# Crystals of two elements: minimum optical phonon frequency, mean nearest-neighbour distance and maximum zone-centre phonon frequency without LO shift

This table holds calculated minimum optical phonon frequency, mean nearest-neighbour distance and maximum zone-centre phonon frequency without LO shift of 19 crystals of two elements. Method: GFN1-xTB, program: tblite 0.8.0. Unlike the other columns, mean atomic mass needs no calculation beyond the formula.

```
crystal,structure,min. optical phonon at Γ (cm⁻¹),mean atomic mass (u),mean nearest-neighbour distance (Å),"max. phonon at Γ, no LO shift (cm⁻¹)"
NiIr11,P-6m2,10.26,181.09,2.750,124
SiGe2,fluorite,120.08,57.78,2.675,180
Nb5S4,I4/m,65.43,65.86,2.587,220
GeSn9,R3m,22.91,114.10,2.754,226
Ge7Sn,Pmm2,45.96,78.39,2.501,238
AlIr7,Fm-3m,72.57,171.57,2.727,271
AlW6,Fmmm,-71.44,161.43,2.777,282
Ti2N,I4_1/amd,197.70,36.58,2.080,326
Ti2O,CdI2 type,156.53,37.24,2.162,345
TiW6,Fmmm,42.81,164.42,2.750,359
SiGe3,P-6m2,44.30,61.49,2.479,371
CoSi,P2_13,164.98,43.51,2.380,410
Si3Ge,P-4m2,101.62,39.22,2.432,436
Si3Sn,Fmm2,73.64,50.74,2.439,474
V2N,rutile,-139.38,38.63,1.893,486
Ge3C,R3m,62.95,57.48,2.175,509
V4C3,Cmmm,150.16,34.26,2.042,536
TiC,P6_3mc,-37.02,29.94,2.015,785
PbC11,P-6m2,-1084.11,28.28,1.694,2446
```

The largest mean nearest-neighbour distance belongs to AlW6 (2.777 Å), the smallest to PbC11 (1.694 Å). Crystals with a larger mean nearest-neighbour distance mostly have a higher mean atomic mass as well.

The trend fails for GeSn9 against AlIr7. Mean nearest-neighbour distance: 2.754 Å and 2.727 Å. Mean atomic mass: 114.10 u and 171.57 u. So GeSn9 has the larger mean nearest-neighbour distance, yet its mean atomic mass is lower. AlW6 is also an exception. Its mean nearest-neighbour distance is larger than that of NiIr11 (2.777 Å against 2.750 Å), yet its mean atomic mass is lower (161.43 u against 181.09 u).

A negative frequency in the table marks an imaginary mode. Such a mode means the structure is unstable as given.